Below are calculated values of lattice parameter c, density and volume per atom for 6 crystals of space group Cmm2 that contain lead. The calculations used PBE in GPAW. Mean atomic masses are taken from the formulas.

| crystal | c (Å) | density (g/cm³) | volume per atom (Å³) | mean atomic mass (u) |
|---|---|---|---|---|
| ZrHf2Pb3O9 | 4.26 | 9.12 | 14.74 | 80.9 |
| Si5Sn2Pb | 5.98 | 4.63 | 26.21 | 73.1 |
| ZrSn2Pb3O9 | 4.22 | 8.41 | 14.40 | 72.9 |
| ZrNb2Pb3O9 | 4.11 | 8.22 | 14.03 | 69.5 |
| ZrTi2Pb3O9 | 4.57 | 7.42 | 14.21 | 63.5 |
| Si3Ge2PbC2 | 5.47 | 5.50 | 17.39 | 57.6 |

A larger volume per atom usually goes with a larger lattice parameter c here. This is a tendency, not a strict rule. ZrHf2Pb3O9 has a larger volume per atom than ZrTi2Pb3O9, at 14.74 Å³ against 14.21 Å³. Yet its lattice parameter c is smaller, at 4.26 Å against 4.57 Å. The lattice parameter c ranges from 4.11 Å for ZrNb2Pb3O9 to 5.98 Å for Si5Sn2Pb.

Densities from PBE are usually slightly low. This follows from volumes that are slightly larger than measured.